So far I have finished 7 point defects in crystals that contain nickel. The table shows their maximum atomic spin moment and density of states near the Fermi level, all calculated with HSE06 in the unnamed code. I did not relax the structures in this step. They come from an earlier relaxation with PBEsol.

```
crystal	crystal structure	defect	max. spin moment of an atom (μB)	DOS within 0.4 eV of the Fermi level (states/eV per atom)
Al2NiO4	spinel	Ag-doped, cell of 28 atoms	2.04	0.09
FeNi3	Cu3Au type	25% Mo	3.55	0.20
FeNiPt2	P4/mmm	25% Co	3.71	0.26
TaNi5	F-43m	Fe-doped, cell of 24 atoms	3.50	0.44
NbNiGe2	P4/nmm	Ge vacancy (4-fold site), cell of 31 atoms	0.57	0.35
MnNi3	Cu3Au type	Pd-doped, cell of 32 atoms	3.88	0.30
InNi3	Cu3Au type	Sb-doped, cell of 32 atoms	0.60	0.26
```

The values of maximum atomic spin moment do not follow the density of states near the Fermi level in any obvious way. Pd-doped MnNi3 comes out with the largest maximum atomic spin moment in the table, 3.88 μB, while the smallest maximum atomic spin moment, 0.57 μB, belongs to the Ge vacancy in NbNiGe2.